Computed values of mean nearest-neighbour distance, density of states near the Fermi level and work function: films with (111) faces

Listed below are 6 films with (111) faces with their mean nearest-neighbour distance, density of states near the Fermi level and work function, as obtained from r2SCAN calculations in the unnamed code.

```
crystal      crystal structure                     film  mean nearest-neighbour distance (Å)  DOS within 0.2 eV of the Fermi level (states/eV per atom)  work function (eV)
Pd(111)                    fcc                    6.8 Å                                 2.76                                                        2.2               5.263
InPt3(111)          Cu3Au type                    6.9 Å                                 2.79                                                        0.8               5.017
La3In(111)          Cu3Au type                    5.9 Å                                 3.33                                                        1.3               3.110
LaPd3(111)          Cu3Au type                    7.3 Å                                 2.90                                                        0.4               3.539
TiPt3(111)          Cu3Au type                   11.3 Å                                 2.67                                                        0.4               5.269
Ta9Nb2(111)                  –  10 Å, Nb at the surface                                 2.73                                                        1.1               3.711
```

The table shows a tendency for the mean nearest-neighbour distance to be smaller in crystals whose work function is larger. Against the trend, Pd(111), although its work function (5.263 eV) is larger than that of Ta9Nb2(111) (3.711 eV), has a mean nearest-neighbour distance of 2.76 Å, which is larger than the 2.73 Å of Ta9Nb2(111). TiPt3(111) has the smallest mean nearest-neighbour distance in the table, at 2.67 Å. The largest mean nearest-neighbour distance, 3.33 Å, is found for La3In(111).